### Calculated ionisation energy and electron affinity for films with (100) faces

The values of ionisation energy and electron affinity shown here for 8 films with (100) faces come from PBEsol calculations carried out in CP2K. Before these calculations, all structures had been relaxed using r2SCAN.

```
crystal        crystal structure    film  ionisation energy (eV)  electron affinity (eV)
GeSnO4(100)                I-4m2   5.9 Å                    6.20                    5.03
MgTaNbO6(100)            P-42_1m   4.7 Å                    8.08                    4.96
Au4IN(100)                 I-4m2   3.6 Å                    4.70                    4.55
ZrHf3O8(100)                Cmmm  10.3 Å                    7.07                    4.35
BaCdSbF(100)              P4/nmm   4.6 Å                    3.53                    2.87
BaCdAsF(100)              P4/nmm   4.4 Å                    3.67                    2.86
LaCuSeO(100)              P4/nmm   8.0 Å                    3.59                    2.17
KLaTiO4(100)              P4/nmm   7.6 Å                    4.56                    1.59
```

Broadly speaking, crystals whose ionisation energy is higher mostly have a larger electron affinity too. This does not hold for KLaTiO4(100) and BaCdSbF(100). The ionisation energy of KLaTiO4(100) is higher (4.56 eV against 3.53 eV), but its electron affinity of 1.59 eV is smaller than the 2.87 eV of BaCdSbF(100). In this set, KLaTiO4(100) has the smallest electron affinity, at 1.59 eV, and GeSnO4(100) the largest electron affinity, at 5.03 eV.